# Point defects in crystals that contain oxygen: computed change in volume per atom, maximum gap near the Fermi level and maximum atomic spin moment

The table lists 7 point defects in crystals that contain oxygen. For each, it gives the change in volume per atom, maximum gap near the Fermi level and maximum atomic spin moment. The values were calculated with PBE in GPAW 26.7.0.

```
crystal   crystal structure                      defect  change in volume (%)  max. gap near the Fermi level (eV)  max. spin moment of an atom (μB)
Rb2PbO3              Cmc2_1  Al-doped, cell of 36 atoms                  -2.5                                 0.7                               0.4
Y2SiGeO7                 Cm  Cl-doped, cell of 33 atoms                   2.5                                 2.7                               0.2
Si2N2O               Cmc2_1                      25% Bi                  12.5                                 2.9                               0.2
GeO2                 P3_221                    11.1% In                   3.8                                 2.7                               0.2
KIO4                 I4_1/a   S-doped, cell of 24 atoms                  -2.0                                 2.6                               0.2
Na5AuSO2             P4/mmm  Pb-doped, cell of 36 atoms                   0.3                                 1.1                               0.1
KIO3                     P1                      25% Si                   1.4                                 3.0                               0.1
```

The largest change in volume per atom belonged to Si2N2O with 25% Bi. It came to 12.5 %. The smallest belonged to Al-doped Rb2PbO3, at -2.5 %. A larger maximum gap near the Fermi level generally went with a larger change in volume per atom. This was a tendency, not a strict rule. Compare KIO3 with 25% Si with GeO2 with 11.1% In. The maximum gap near the Fermi level of KIO3 with 25% Si was 3.0 eV, that of GeO2 with 11.1% In was 2.7 eV. The change in volume per atom came to 1.4 % and 3.8 %. So the change in volume per atom of KIO3 with 25% Si was smaller, against the tendency.